Below are 8 tungsten vacancies in crystals that contain sulfur with their outward shift of the neighbours and maximum shift of a host atom. I computed every value in Quantum ESPRESSO 7.5 at the rev-vdW-DF2 level.

```
crystal   crystal structure                                     defect  mean outward shift of neighbours (Å)  max. shift of a host atom (Å)
WS2                P6_3/mmc                W vacancy, cell of 23 atoms                                  0.01                           0.08
W3MoS8                 Pmm2  W vacancy (site 3 of 3), cell of 23 atoms                                  0.01                           0.08
TaWS4                 P-6m2                W vacancy, cell of 23 atoms                                  0.04                           0.09
W2SeS3                 P3m1  W vacancy (next to 6 S), cell of 23 atoms                                  0.02                           0.09
NbW3SeS7               P3m1  W vacancy (site 1 of 3), cell of 35 atoms                                 −0.01                           0.13
TaWTeS3                P3m1                W vacancy, cell of 23 atoms                                 −0.01                           0.30
WMoTeS3                P3m1                W vacancy, cell of 23 atoms                                 −0.02                           0.33
WMoTe2S2               P3m1                W vacancy, cell of 23 atoms                                 −0.01                           0.35
```

Of all the crystals here, the W vacancy in TaWS4 has the largest outward shift of the neighbours (0.04 Å) and the W vacancy in WMoTeS3 the smallest outward shift of the neighbours (−0.02 Å). Crystals with a larger outward shift of the neighbours mostly have a smaller maximum shift of a host atom.

Compare the W vacancy in TaWS4 with the W vacancy in WS2. With 0.04 Å against 0.01 Å, the W vacancy in TaWS4 has a larger outward shift of the neighbours, yet its maximum shift of a host atom of 0.09 Å is larger than the 0.08 Å of the W vacancy in WS2. The 3 crystals that contain tellurium have a mean outward shift of the neighbours of −0.01 Å, the others one of 0.01 Å.